**Calculated density of states near the Fermi level and maximum atomic spin moment of crystals that contain chromium**

Calculated density of states near the Fermi level and maximum atomic spin moment are given for 14 crystals that contain chromium, using LDA as implemented in SIESTA 5.4.2. Prior to these calculations, the geometries were relaxed using PBEsol.

```
crystal    structure  DOS within 0.2 eV of the Fermi level (states/eV per atom)  max. spin moment of an atom (μB)
CaCr2AsP        I4mm                                                      0.936                               1.2
TiCrN2        P4/mmm                                                      0.490                               2.1
ZrTi3CrN5       I4mm                                                      0.371                               2.3
BaCr2As2      I4/mmm                                                      0.804                               2.0
TaNb2CrN4       R-3m                                                      0.481                               2.0
CrSb2           Pnnm                                                      0.592                               2.0
ZnCrFeCo       F-43m                                                      1.502                               2.5
NbCrS4          Cmmm                                                      0.551                               2.1
CaCrMoO6        P312                                                      0.556                               1.7
VCr2Te4         C2/m                                                      0.650                               2.9
CrMoN2          R-3m                                                      0.711                               2.3
TaNbCrN3        P3m1                                                      0.399                               2.1
Ti3CrMoN5       I4mm                                                      0.452                               2.2
HfTiCrN3        I4mm                                                      0.359                               2.1
```

Across these crystals, density of states near the Fermi level does not follow maximum atomic spin moment in any evident way. We find the lowest density of states near the Fermi level for HfTiCrN3, 0.359 states/eV per atom, and the highest for ZnCrFeCo, 1.502 states/eV per atom. The 7 crystals that contain nitrogen have a mean density of states near the Fermi level of 0.466 states/eV per atom, the others 0.799 states/eV per atom.